## Crystals of space group Pc, with calculated density, band gap and lattice parameter a

Calculations with r2SCAN+D3(BJ) in VASP gave the density, band gap and lattice parameter a of 6 crystals of space group Pc, which are collected in the table. The mean atomic mass in the table is not a result of the calculations. It follows directly from the chemical formula.

```
crystal  density (g/cm³)  mean atomic mass (u)  band gap (eV)  a (Å)
GaSeBr7            3.873                  78.7          2.407   6.55
GeSeS              3.901                  61.2          1.860   6.25
SnSeS              4.317                  76.6          1.776   6.29
As4SeS             5.153                  68.5          0.000   6.39
As4SeO             5.377                  65.8          0.000   6.20
Sn2Se3S            5.496                  84.4          1.031   6.17
```

The largest lattice parameter a in the table is that of GaSeBr7, at 6.55 Å, and the smallest is that of Sn2Se3S, at 6.17 Å. As a tendency, the crystals whose lattice parameter a is larger show a lower density. An exception is found in As4SeS and GeSeS: the lattice parameter a of As4SeS is larger (6.39 Å against 6.25 Å), but its density of 5.153 g/cm³ is higher than the 3.901 g/cm³ of GeSeS.